We calculated the Young's modulus, minimum optical phonon frequency and transverse speed of sound of 12 crystals that contain nickel with PET-OMat-S in UPET. The table reports the results.

```
crystal      structure  Young's modulus (GPa)  min. optical phonon at Γ (cm⁻¹)  transverse speed of sound (km/s)
Li3Al2NiO6        C2/m                    206                              194                             4.684
AlFeNi2         P4/mmm                    194                              158                             3.234
NiW3        Cu3Au type                    176                              138                             1.923
NiCu7            Fm-3m                    149                              118                             2.485
NiPd              Pmmn                    150                              114                             2.304
Ni3Au             Pmmm                    152                              109                             2.134
MnFe2Ni4Pt        Pmm2                    193                              109                             2.701
Co6NiPd             Pm                    231                               80                             3.117
AlNiCu3            R3m                    138                               76                             2.623
VNiIr2Si4       P4/mmm                    168                               52                             2.492
In4Ni5Sn            Cm                     70                               50                             1.740
ZnNi4Pb          P-6m2                     77                              -68                             1.626
```

The transverse speed of sound is highest for Li3Al2NiO6 (4.684 km/s). It is lowest for ZnNi4Pb (1.626 km/s). Where the transverse speed of sound is higher, the Young's modulus is usually higher too. Compare AlNiCu3 with NiW3. The transverse speed of sound is 2.623 km/s for AlNiCu3 and 1.923 km/s for NiW3. The Young's modulus, however, is 138 GPa for AlNiCu3 and 176 GPa for NiW3, so it is lower for AlNiCu3. Some frequencies in the table are given as negative values. These values represent imaginary frequencies. They show that the structure is not stable in its present form.